We calculate change in volume per atom and substitution energy for 16 hafnium-doped crystals with PBEsol, using VASP, and list them below.

```
crystal     crystal structure                                                               defect  change in volume (%)  substitution energy (eV)
Ta2NbN3                    P3                                           Hf-doped, cell of 36 atoms                 0.346                     -0.90
TiTaC2                 P4/mmm                                           Hf-doped, cell of 32 atoms                 1.244                      0.03
YSb                 rock salt                                           Hf-doped, cell of 32 atoms                -1.341                      1.54
NbW2              cubic Laves                                           Hf-doped, cell of 24 atoms                 0.523                     -1.01
ZnCu                     R-3m  Hf-doped, +1.5% biaxial strain in the (111) plane, cell of 32 atoms                 1.297                      0.62
Zr3CN2                  P-3m1                                           Hf-doped, cell of 24 atoms                -0.353                     -0.12
Nb2AsP                     Cm                                           Hf-doped, cell of 24 atoms                 1.012                     -0.19
Zr5TiN6                  Pmmm                                           Hf-doped, cell of 24 atoms                -0.351                     -0.13
NbC                 rock salt                                           Hf-doped, cell of 32 atoms                 0.621                     -0.74
TaN                   WC type                                           Hf-doped, cell of 36 atoms                 0.467                     -0.32
ZrTiO4                   P2/c                                           Hf-doped, cell of 24 atoms                -0.465                     -0.27
YB6                     Pm-3m                                           Hf-doped, cell of 56 atoms                -0.586                      3.60
ZrTa2C3                 P-3m1                                           Hf-doped, cell of 24 atoms                -0.336                     -0.19
Al3In2AsP4               Imm2                                           Hf-doped, cell of 30 atoms                -0.147                      0.47
TiNbSi4                  Amm2                                           Hf-doped, cell of 30 atoms                 1.488                      0.25
TiNiSi2                  Pmmm                                           Hf-doped, cell of 32 atoms                 1.596                      0.41
```

Sorted by substitution energy, the crystals show no clear pattern in change in volume per atom. The change in volume per atom is largest for Hf-doped TiNiSi2, at 1.596 %, and smallest for Hf-doped YSb, at -1.341 %. The 4 crystals that contain zirconium have a mean change in volume per atom of -0.376 %, the rest 0.543 %. These are neutral defects. Their energies count atoms as exchanged with the pure elements.